# Table of outward shift of the neighbours and gap between filled and empty levels for silicon vacancies in crystals that contain carbon

Calculated values, GFN1-xTB in tblite 0.8.0: outward shift of the neighbours and gap between filled and empty levels for 10 silicon vacancies in crystals that contain carbon, one row per crystal.

| crystal | crystal structure | defect | mean outward shift of neighbours (Å) | gap between filled and empty levels (eV) |
|---|---|---|---|---|
| Si4PbC5 | R3m | Si vacancy (site 2 of 4), cell of 29 atoms | -0.805 | 0.00 |
| Si5PbC6 | Cm | Si vacancy (site 4 of 5), cell of 23 atoms | 0.223 | 0.38 |
| Si7SnC8 | Pm | Si vacancy (site 4 of 7), cell of 31 atoms | 0.252 | 0.04 |
| Si4GeC5 | R3m | Si vacancy (site 3 of 4), cell of 39 atoms | 0.277 | 0.10 |
| SiC | P3m1 | Si vacancy (site 1 of 3), cell of 23 atoms | 0.290 | 0.41 |
| Si4SnC5 | R3m | Si vacancy (site 4 of 4), cell of 39 atoms | 0.296 | 0.13 |
| TiSi5C6 | P3m1 | Si vacancy (site 2 of 5), cell of 47 atoms | 0.329 | 0.09 |
| TiSi4C5 | R3m | Si vacancy (site 1 of 4), cell of 39 atoms | 0.345 | 0.35 |
| Si5SnC6 | Cm | Si vacancy (site 1 of 5), cell of 23 atoms | 0.454 | 0.13 |
| Si3SnC4 | Cm | Si vacancy (site 3 of 3), cell of 31 atoms | 0.466 | 0.02 |

The gap between filled and empty levels of the Si vacancy in SiC, 0.41 eV, is the largest gap between filled and empty levels here, while that of the Si vacancy in Si4PbC5, 0.00 eV, is the smallest gap between filled and empty levels. The gap between filled and empty levels does not follow the outward shift of the neighbours in any obvious way here. The 4 crystals that contain tin have a mean gap between filled and empty levels of 0.08 eV, the others one of 0.22 eV.